### Table of Young's modulus, formation energy, bulk modulus and lattice parameter a for crystals of space group Pm-3m that contain sulfur

For this table I ran the unnamed code with r2SCAN on 9 crystals of space group Pm-3m that contain sulfur and took their Young's modulus, formation energy, bulk modulus and lattice parameter a from the output.

```
crystal    Young's modulus (GPa)  formation energy (eV/atom)  bulk modulus (GPa)  a (Å)
Lu4SeS3                      115                       -2.00               106.1   5.43
La4Se3S                       94                       -2.30                75.6   6.06
Yb4SeS3                      123                       -2.41                63.9   5.63
CaSn3S4                       83                       -0.93                59.3   5.79
Sn3PbS4                       82                       -0.47                59.0   5.85
Yb4Se3S                      109                       -2.30                58.1   5.76
CaSn3Se3S                     77                       -0.89                54.3   5.95
Sr4TeS3                       75                       -2.29                45.8   6.24
Sr4Te3S                       60                       -2.08                37.7   6.57
```

I get the largest lattice parameter a for Sr4Te3S (6.57 Å) and the smallest lattice parameter a for Lu4SeS3 (5.43 Å). Where the lattice parameter a is larger, the Young's modulus is mostly lower. La4Se3S and Sn3PbS4 don't fit the trend. Although La4Se3S has the larger lattice parameter a (6.06 Å versus 5.85 Å), its Young's modulus is higher: 94 GPa against 82 GPa. I find almost equal lattice parameters a for CaSn3S4 and Yb4Se3S, 5.79 Å and 5.76 Å, yet the Young's modulus is 83 GPa for one and 109 GPa for the other.